Sheets that contain aluminium: ionisation energy and minimum direct gap

I calculated the ionisation energy and minimum direct gap of 12 sheets that contain aluminium with HSE06@PBE, using GPAW 26.7.0, and collected the results in the table below. The structures used here had already been relaxed with PBE+D3(BJ).

```
crystal             form  ionisation energy (eV)  minimum direct gap (eV)
AlClO           2 layers                   8.893                    7.468
AlCl3       single layer                   8.886                    7.038
AlAgCl4         3 layers                   7.668                    4.710
AlBr3           2 layers                   7.776                    5.083
Li3AlGa2S6  single layer                   7.699                    3.811
AlAuSe2         2 layers                   5.218                    1.206
Al2SeS          2 layers                   6.298                    3.298
Al2PCl      single layer                   6.385                    2.524
AlB3P2N2    single layer                   5.941                    3.276
AlHO2           3 layers                   7.052                    6.085
NbAlBr2N2   single layer                   6.182                    3.361
AlGaIn2Se6  single layer                   5.866                    1.921
```

Of all the crystals here, AlClO has the largest minimum direct gap (7.468 eV) and AlAuSe2 the smallest minimum direct gap (1.206 eV). Crystals with a higher ionisation energy mostly have a larger minimum direct gap as well. This does not hold for Li3AlGa2S6 and AlHO2: Li3AlGa2S6 has the higher ionisation energy of the two, 7.699 eV against 7.052 eV, and still the smaller minimum direct gap, 3.811 eV against 6.085 eV.